The table lists the density of states near the Fermi level and work function of 13 films with (101) faces. The values were calculated with PBE in GPAW.

```
crystal        crystal structure                    film  DOS within 0.2 eV of the Fermi level (states/eV per atom)  work function (eV)
PdPt(101)                 P4/mmm                   9.1 Å                                                        2.0                5.44
Zr2Zn(101)                I4/mmm                  12.6 Å                                                        1.1                3.39
CoSn2(101)                I4/mcm                   4.2 Å                                                        1.1                4.40
Zr4CuHg(101)              P4/mmm                  12.4 Å                                                        1.0                3.33
TiSb2(101)                I4/mcm                   4.4 Å                                                        1.0                4.46
FeNi2Pt(101)                   –  8 Å, Pt at the surface                                                        0.9                5.23
FeNi(101)                      –  8 Å, Fe at the surface                                                        0.9                4.89
LaCo2Ge2(101)             I4/mmm                  11.4 Å                                                        0.9                4.39
LaMn2Si2(101)             I4/mmm                   7.5 Å                                                        0.8                4.36
WSi2(101)                 I4/mmm                   6.0 Å                                                        0.7                4.99
MoGe2(101)                I4/mmm                   9.3 Å                                                        0.6                4.76
TiH2(101)                      –   8 Å, H at the surface                                                        0.6                4.11
TlCu2Te2(101)             I4/mmm                  11.7 Å                                                        0.4                4.91
```

Knowing the density of states near the Fermi level of a crystal in this table says little about its work function. PdPt(101) has the highest density of states near the Fermi level in the table (2.0 states/eV per atom). The lowest belongs to TlCu2Te2(101) (0.4 states/eV per atom).